### Minimum direct gap, volume per atom and formation energy across crystals that contain silicon

What follows are the calculated minimum direct gap, volume per atom and formation energy of 10 crystals that contain silicon. The method was MS-B86bl, and the program was VASP 6.6.1.

| crystal | structure | minimum direct gap (eV) | volume per atom (Å³) | formation energy (eV/atom) |
|---|---|---|---|---|
| SiSn | P3m1 | 0.63 | 27.560 | 0.19 |
| CaSiAs2 | I-42d | 1.75 | 24.856 | -0.58 |
| MgSiAs2 | I-42d | 1.52 | 23.927 | -0.34 |
| SiGe | P3m1 | 1.08 | 21.446 | 0.03 |
| SiPb6O8 | F-43m | 2.59 | 20.766 | -1.31 |
| SiSn6O8 | F-43m | 1.86 | 18.784 | -1.44 |
| SiGe6O8 | F-43m | 3.02 | 16.860 | -1.35 |
| SiC | P3m1 | 3.05 | 10.477 | -0.28 |
| Si3SnO8 | Pmmm | 3.36 | 9.114 | -2.11 |
| Si3GeO8 | Pmmm | 4.32 | 8.339 | -2.25 |

- Si3GeO8 has the largest minimum direct gap in the table. The smallest belongs to SiSn.
- The volume per atom and the minimum direct gap mostly pull in opposite directions. A larger volume per atom usually comes with a smaller minimum direct gap.
- CaSiAs2 and SiGe break the pattern. The volume per atom of CaSiAs2, 24.856 Å³, is larger than the 21.446 Å³ of SiGe. Even so, its minimum direct gap is larger: 1.75 eV against 1.08 eV.
- The mean minimum direct gap comes to 3.03 eV for the 5 crystals that contain oxygen. It comes to 1.61 eV for all the others.